Computed density of states near the Fermi level, substitution energy and distance to the site's neighbours of point defects in crystals that contain tantalum

We run the unnamed code with r2SCAN+D3(BJ)-ATM on 7 point defects in crystals that contain tantalum and report their calculated density of states near the Fermi level, substitution energy and distance to the site's neighbours in the table.

| crystal | crystal structure | defect | DOS within 0.4 eV of the Fermi level (states/eV per atom) | substitution energy (eV) | mean distance to neighbours (Å) |
|---|---|---|---|---|---|
| TaMoTeS3 | P3m1 | In-doped, cell of 24 atoms | 0.194 | 3.6 | 2.60 |
| HfTaC2 | R-3m | Cl-doped, cell of 28 atoms | 0.226 | 2.1 | 2.53 |
| Ta4Ru3W | I4/mmm | Nb-doped, cell of 32 atoms | 0.808 | 0.2 | 2.76 |
| TiTaCN | R3m | Nb-doped, cell of 28 atoms | 0.314 | 0.0 | 2.22 |
| TaW2Si6 | C2/m | V-doped, cell of 45 atoms | 0.220 | 0.0 | 2.59 |
| TaW2Mo2N5 | P3m1 | C-doped, cell of 40 atoms | 0.435 | -0.3 | 2.17 |
| TaSiC2 | P3m1 | N-doped, cell of 48 atoms | 0.144 | -1.1 | 1.96 |

Nb-doped Ta4Ru3W shows the largest distance to the site's neighbours in the table (2.76 Å), while N-doped TaSiC2 shows the smallest (1.96 Å). Where the distance to the site's neighbours is larger, the substitution energy is usually higher too. Nb-doped Ta4Ru3W and In-doped TaMoTeS3 run against this tendency: Nb-doped Ta4Ru3W has the larger distance to the site's neighbours of the two (2.76 Å against 2.60 Å), yet its substitution energy, 0.2 eV, is lower than that of In-doped TaMoTeS3, 3.6 eV. Averaged over the 3 crystals that contain carbon, the distance to the site's neighbours comes to 2.24 Å, against 2.53 Å for the rest. Defect energies refer to neutral defects, with atoms exchanged with the pure elements.